Here we look at 6 crystals that contain platinum. Their net spin moment per atom and degree of spin polarisation near the Fermi level were calculated in Quantum ESPRESSO 7.5 with rSCAN, and the table below shows the results. The crystal structures used here had been relaxed beforehand with PBE.

```
crystal,structure,net moment per atom (μB),degree of spin polarisation (%)
Ni2Pt,Immm,0.7,76.94
CoPt,CsCl type,1.3,75.16
Cr3PtN,Pm-3m,1.5,59.28
FeNiPdPt,Pmmm,1.3,55.22
MnFePt2,Pmmm,2.1,50.73
Mn2Pt,Immm,2.9,29.88
```

As for the degree of spin polarisation near the Fermi level, the two ends of the range are marked by Ni2Pt with 76.94 % and by Mn2Pt with 29.88 %. If you plot the degree of spin polarisation near the Fermi level against the net spin moment per atom, most points follow a falling trend, so a larger net spin moment per atom usually means a lower degree of spin polarisation near the Fermi level. You can see an exception in Cr3PtN and FeNiPdPt: Cr3PtN has the larger net spin moment per atom of the two, 1.5 μB compared with 1.3 μB, and still its degree of spin polarisation near the Fermi level (59.28 %) is higher than that of FeNiPdPt (55.22 %).